# Densities of states near the Fermi level across crystals of space group Amm2

Here we give the densities of states near the Fermi level for 18 crystals of space group Amm2. These are calculated values, obtained with PBE in VASP 6.6.1. The structures were not relaxed with the method used for these calculations. They come from an earlier relaxation with PBEsol. The mean atomic mass depends only on the formula, so it is not a result of the calculations.

| crystal | mean atomic mass (u) | DOS within 0.2 eV of the Fermi level (states/eV per atom) |
|---|---|---|
| Li4SiSnP4 | 29.85 | 0.2 |
| WGeO5 | 48.07 | 0.1 |
| Ti3Ga2Ni3B | 52.22 | 0.7 |
| BaSrRu2O6 | 52.31 | 0.6 |
| Co5PdSiGe2 | 63.83 | 0.8 |
| ZrTaSi4 | 64.09 | 0.4 |
| TaCuS3 | 68.14 | 0.4 |
| Pd3PtSi4 | 78.34 | 0.2 |
| Ge7Sn | 78.39 | 0.0 |
| PdRuSi | 78.52 | 0.6 |
| TaWSi2Ge2 | 94.37 | 0.3 |
| Mn5Ir2Mo | 94.39 | 1.2 |
| TaCuSe3 | 96.28 | 0.5 |
| Ti3Ga2Pt3B | 97.68 | 0.8 |
| Pd4Pt2Si3 | 100.01 | 0.2 |
| Pd3Pt3Si2Ge | 114.81 | 0.2 |
| TaCuTe3 | 125.46 | 0.6 |
| PdIr5SiGe2 | 137.87 | 0.9 |

The highest density of states near the Fermi level in the table, 1.2 states/eV per atom, is found for Mn5Ir2Mo. At the other end, Ge7Sn has the lowest density of states near the Fermi level, 0.0 states/eV per atom. We see no consistent pattern linking mean atomic mass to density of states near the Fermi level among these crystals. The density of states near the Fermi level grows steadily as we move down the group in TaCuS3 0.4 states/eV per atom, TaCuSe3 0.5 states/eV per atom, TaCuTe3 0.6 states/eV per atom. Compare Ge7Sn (mean atomic mass 78.39 u, density of states near the Fermi level 0.0 states/eV per atom) with PdRuSi (mean atomic mass 78.52 u, density of states near the Fermi level 0.6 states/eV per atom). The mean atomic mass nearly agrees, while the density of states near the Fermi level does not.